### Overview of volume per atom, minimum direct gap and density for crystals with the half-Heusler structure

Below are 15 crystals with the half-Heusler structure with their volume per atom, minimum direct gap and density, as calculated in GPAW with PBE.

```
crystal  volume per atom (Å³)  minimum direct gap (eV)  density (g/cm³)
LiZnN                    10.0                     0.49             4.77
HfNiSi                   16.2                     1.18             9.06
HfNiGe                   16.8                     1.27            10.19
NbFeSb                   17.6                     1.17             8.52
LiZnAs                   17.7                     0.53             4.59
TiPtGe                   17.9                     1.72             9.77
VRuSb                    18.3                     1.04             8.26
KNaO                     18.9                     1.96             2.29
HfPtSi                   19.0                     2.12            11.71
HfNiSn                   19.1                     1.14            10.33
ZrCoBi                   20.0                     1.71             9.93
LuNiSb                   20.5                     1.16             9.58
CeSeO                    21.1                     0.98             6.16
YNiBi                    22.7                     0.53             8.69
BaICl                    41.8                     4.51             3.96
```

- In terms of volume per atom, LiZnN sits at the low end with 10.0 Å³ and BaICl at the high end with 41.8 Å³.
- The minimum direct gap and the volume per atom show no obvious trend against each other in this set.
- Here is a series where one element moves down its group: HfNiSi 16.2 Å³, HfNiGe 16.8 Å³, HfNiSn 19.1 Å³. The volume per atom rises at every step.